For 10 crystals that contain cobalt, the mean nearest-neighbour distance, maximum zone-centre phonon frequency without LO shift and minimum optical phonon frequency come from calculations with PBE in the unnamed code. The table collects them.

```
crystal             mean nearest-neighbour distance (Å)  max. phonon at Γ, no LO shift (cm⁻¹)  min. optical phonon at Γ (cm⁻¹)
Y2CoSn8 (P4/mmm)                                 3.0514                                157.03                             33.9
TaCo3 (Cu3Au type)                               2.5707                                256.26                            165.8
TiAlCo2 (P4/mmm)                                 2.5275                                385.33                            182.9
Ti3CoPd2Ge3 (Amm2)                               2.4952                                275.83                             53.6
AlCo (R-3m)                                      2.4947                                361.57                            202.4
MnCo2Ge (Heusler)                                2.4821                                264.28                            211.2
CoGe (P2_13)                                     2.3794                                284.80                            134.8
CoIrSi2 (P2_1)                                   2.3734                                402.63                            104.0
Co4RuSi10 (Immm)                                 2.3296                                411.18                             71.5
Na2CoSnO4 (C2/m)                                 2.1878                                528.18                            147.0
```

In general, a larger mean nearest-neighbour distance goes with a lower maximum zone-centre phonon frequency without LO shift. An exception to the trend: TiAlCo2 has a larger mean nearest-neighbour distance than MnCo2Ge (2.5275 Å against 2.4821 Å), but a higher maximum zone-centre phonon frequency without LO shift (385.33 cm⁻¹ against 264.28 cm⁻¹). The largest mean nearest-neighbour distance belongs to Y2CoSn8, at 3.0514 Å. The smallest belongs to Na2CoSnO4, at 2.1878 Å.